The table below covers 8 films with (11-20) faces. The band gap, work function, density of states near the Fermi level and mean nearest-neighbour distance in it were calculated with PBE, using GPAW.

```
crystal           crystal structure                    film  band gap (eV)  work function (eV)  DOS within 0.2 eV of the Fermi level (states/eV per atom)  mean nearest-neighbour distance (Å)
NiAs(11-20)               NiAs type                  11.0 Å            0.0                4.89                                                       0.63                               2.3811
Ag2Au5Pd3(11-20)                  –  7 Å, Ag at the surface            0.0                4.79                                                       0.39                               2.8410
Si6SnC(11-20)                   R3m                   7.5 Å            0.0                4.51                                                       0.20                               2.1285
SiGe4C3(11-20)                 P3m1                   5.0 Å            0.0                4.50                                                       0.27                               1.9057
Ti2PBr(11-20)                 P-6m2                   5.1 Å            0.0                4.31                                                       0.98                               2.4674
GeSnC2(11-20)                   R3m                   6.8 Å            0.0                4.24                                                       0.19                               1.7709
ScTaC2(11-20)                  R-3m                   9.6 Å            0.0                3.61                                                       0.27                               2.1427
ZrNbC2(11-20)                  R-3m                   9.7 Å            0.0                3.47                                                       0.39                               2.1757
```

There's a tendency here. Where the density of states near the Fermi level is higher, the mean nearest-neighbour distance is usually larger as well. If you compare NiAs(11-20) with Ag2Au5Pd3(11-20), it goes against the trend. NiAs(11-20) has the higher density of states near the Fermi level (0.63 states/eV per atom against 0.39 states/eV per atom), and still its mean nearest-neighbour distance (2.3811 Å) is smaller than that of Ag2Au5Pd3(11-20) (2.8410 Å).